## Computed Fermi velocity and maximum atomic spin moment for crystals that contain silver

For 7 crystals that contain silver I ran SCAN calculations in VASP 6.6.1 to get the Fermi velocity and maximum atomic spin moment. The values are in the table. I used structures relaxed beforehand with PBEsol. I took the mean atomic mass from the formula, not from the calculations.

```
crystal   structure  mean Fermi velocity (×10⁵ m/s)  max. spin moment of an atom (μB)  mean atomic mass (u)
Co2CuAg        P2/m                             5.0                               1.9                 72.32
MnCoAgGe      F-43m                             5.4                               3.9                 73.59
CoAg        WC type                             5.9                               1.9                 83.40
CoAg3          Pmm2                             6.8                               2.1                 95.64
VAgTe2         R-3m                             2.2                               2.3                103.50
MnAgPtGe      F-43m                             7.1                               4.1                107.63
GdAg      CsCl type                             4.7                               7.0                132.56
```

As a rough rule, a larger maximum atomic spin moment comes with a higher mean atomic mass in these crystals. I note MnCoAgGe as an exception. Against CoAg3, it has the larger maximum atomic spin moment (3.9 μB against 2.1 μB), while its mean atomic mass is lower (73.59 u against 95.64 u). The 4 crystals that contain cobalt have a mean maximum atomic spin moment of 2.5 μB, the others one of 4.5 μB.